### Table of phonon-limited resistivities at 300 K: crystals that contain carbon

This table collects 8 crystals that contain carbon. Their phonon-limited resistivities at 300 K were calculated with the unnamed code at the PBEsol level. Unlike the other columns, the mean atomic mass is worked out from the formula alone.

```
crystal  structure  resistivity from phonons at 300 K (μΩ cm)  mean atomic mass (u)
NbAlC2        R-3m                                      22.59                  36.0
LuNiBC      P4/nmm                                      16.92                  64.1
Nb2C          Pnnm                                      18.67                  65.9
WMoC2        P-3m1                                      24.24                  76.0
W3Mo2C5      P-6m2                                       9.77                  80.3
ZrHfC          R3m                                      22.32                  93.9
Hf2CN        P-3m1                                      24.50                  95.7
Hf2InC    P6_3/mmc                                      11.85                 121.0
```

Of all entries, W3Mo2C5 has the lowest phonon-limited resistivity at 300 K and Hf2CN the highest, at 9.77 μΩ cm and 24.50 μΩ cm respectively. The phonon-limited resistivity at 300 K does not follow the mean atomic mass in any obvious pattern within this set.